Here are 8 point defects in crystals that contain nitrogen together with their maximum shift of a host atom, outward shift of the neighbours and gap between filled and empty levels. These values are calculated, not measured: the method is PBEsol, and the program is GPAW 26.7.0.

\begin{tabular}{lrrrrr}
\hline
crystal & crystal structure & defect & max. shift of a host atom (Å) & mean outward shift of neighbours (Å) & gap between filled and empty levels (eV) \\
\hline
Ge2SiN4 & spinel & Si-on-Ge antisite, cell of 28 atoms & 0.074 & -0.07 & 1.59 \\
SiGe5N8 & Pm & N vacancy (site 1 of 8), cell of 27 atoms & 0.196 & -0.08 & 0.00 \\
Al3InN4 & P-43m & In vacancy, cell of 31 atoms & 0.041 & 0.03 & 0.64 \\
Al2B3N5 & C2 & N vacancy (site 2 of 3), cell of 29 atoms & 0.240 & 0.14 & 0.21 \\
Si3Ge3N8 & R-3m & N vacancy (next to 1 Ge and 3 Si), cell of 27 atoms & 0.130 & 0.01 & 0.00 \\
Mg2SiGeN4 & Pc & Si-on-Ge antisite, cell of 32 atoms & 0.109 & -0.10 & 3.40 \\
Si3N4 & P31c & N vacancy (site 4 of 4), cell of 27 atoms & 0.090 & -0.09 & 0.00 \\
MgGeN2 & R-3m & N vacancy, cell of 27 atoms & 0.053 & 0.02 & 0.00 \\
\hline
\end{tabular}

There is no obvious tendency linking maximum shift of a host atom and gap between filled and empty levels among these crystals.